This table collects calculated values of densities of states at the Fermi level for 7 crystals of three elements. The calculations used TPSS as implemented in VASP 6.6.1. The structures used here come from an earlier relaxation with PBEsol. No calculation enters the mean atomic mass. It is derived from the formula of each crystal.

```
crystal           mean atomic mass (u)  DOS at the Fermi level (states/eV per atom)
Mn2FeCo (P4/mmm)                    56                                        0.700
Mn2FePd (P4/mmm)                    68                                        0.638
ZnNiPb2 (P-3m1)                    135                                        0.393
ZnNiGe2 (P-3m1)                     67                                        0.388
ZnNiSn2 (P-3m1)                     90                                        0.381
TlIr2Sn2 (P-3m1)                   165                                        0.363
GaInBi2 (R3m)                      151                                        0.106
```

At 0.700 states/eV per atom, the density of states at the Fermi level of Mn2FeCo is the highest in the table. At the other end stands GaInBi2, with 0.106 states/eV per atom. Crystals with a higher density of states at the Fermi level tend to have a lower mean atomic mass. Mn2FePd and ZnNiGe2 form an exception. The density of states at the Fermi level of Mn2FePd (0.638 states/eV per atom) is higher than that of ZnNiGe2 (0.388 states/eV per atom). Even so, the mean atomic mass of Mn2FePd (68 u) is higher than that of ZnNiGe2 (67 u).